Density of states near the Fermi level and maximum shift of a host atom for a set of tin vacancies

This table collects density of states near the Fermi level and maximum shift of a host atom for 10 tin vacancies, each calculated with PBE in VASP 6.6.1.

```
crystal     crystal structure                                                defect  DOS within 0.4 eV of the Fermi level (states/eV per atom)  max. shift of a host atom (Å)
GaPt6Sn                P4/mmm                          Sn vacancy, cell of 31 atoms                                                       0.64                           0.06
Ni3Sn                P6_3/mmc                          Sn vacancy, cell of 23 atoms                                                       1.02                           0.07
CaSn2Pb                  P2/m            Sn vacancy (site 3 of 4), cell of 23 atoms                                                       0.51                           0.12
AuSn                NiAs type                          Sn vacancy, cell of 31 atoms                                                       0.39                           0.13
LuNi4Sn                 F-43m                          Sn vacancy, cell of 23 atoms                                                       0.94                           0.35
GeSn              zinc blende                          Sn vacancy, cell of 31 atoms                                                       0.33                           0.51
Sn                    diamond                          Sn vacancy, cell of 31 atoms                                                       0.35                           0.60
AgAuPd6Sn4              P-3m1  Sn vacancy (next to 3 Au and 8 Pd), cell of 35 atoms                                                       0.43                           0.73
ZnSnBi2                   R3m                          Sn vacancy, cell of 27 atoms                                                       0.38                           1.24
In2Ag4SnSb               Pmm2                          Sn vacancy, cell of 31 atoms                                                       0.38                           1.36
```

The maximum shift of a host atom is largest for the Sn vacancy in In2Ag4SnSb and smallest for the Sn vacancy in GaPt6Sn, at 1.36 Å and 0.06 Å respectively. As a rule, the entries with a larger maximum shift of a host atom are those with a lower density of states near the Fermi level. The Sn vacancy in ZnSnBi2 and the Sn vacancy in GeSn go against this: the Sn vacancy in ZnSnBi2 has the larger maximum shift of a host atom of the two (1.24 Å against 0.51 Å), yet its density of states near the Fermi level is higher, 0.38 states/eV per atom against 0.33 states/eV per atom. Another case runs against the tendency. The maximum shift of a host atom of the Sn vacancy in LuNi4Sn (0.35 Å) is larger than that of the Sn vacancy in CaSn2Pb (0.12 Å), whereas the density of states near the Fermi level of the Sn vacancy in LuNi4Sn (0.94 states/eV per atom) is higher than the density of states near the Fermi level of the Sn vacancy in CaSn2Pb (0.51 states/eV per atom).